The table below lists the surface energy, ionisation energy and mean nearest-neighbour distance of 8 films with (110) faces. All values were calculated with r2SCAN in VASP 6.6.1.

```
crystal       crystal structure    film  surface energy (J/m²)  ionisation energy (eV)  mean nearest-neighbour distance (Å)
GeO2(110)                 I-42d   5.4 Å                    1.6                   8.345                                 1.70
Mg3BN3(110)              P4/mmm   6.5 Å                    0.8                   3.967                                 1.74
AlN(110)            zinc blende  10.8 Å                    2.5                   5.747                                 1.85
BaO2(110)                I4/mmm   8.0 Å                    0.5                   3.358                                 1.89
LiF(110)              rock salt  10.1 Å                    1.0                   7.533                                 1.93
GaSb(110)           zinc blende   6.5 Å                    0.6                   4.798                                 2.65
Na3Sb(110)                Fm-3m  10.7 Å                    0.4                   3.358                                 3.10
CsTlICl(110)               P4mm   6.8 Å                    0.1                   5.189                                 3.12
```

The surface energy ranges from 0.1 J/m² for CsTlICl(110) to 2.5 J/m² for AlN(110). Looking down the table, one sees that the mean nearest-neighbour distance mostly runs opposite to the surface energy: crystals with a higher surface energy usually have a smaller mean nearest-neighbour distance. AlN(110) is an exception to this trend: its surface energy is higher than that of GeO2(110) (2.5 J/m² against 1.6 J/m²), yet its mean nearest-neighbour distance is larger (1.85 Å against 1.70 Å).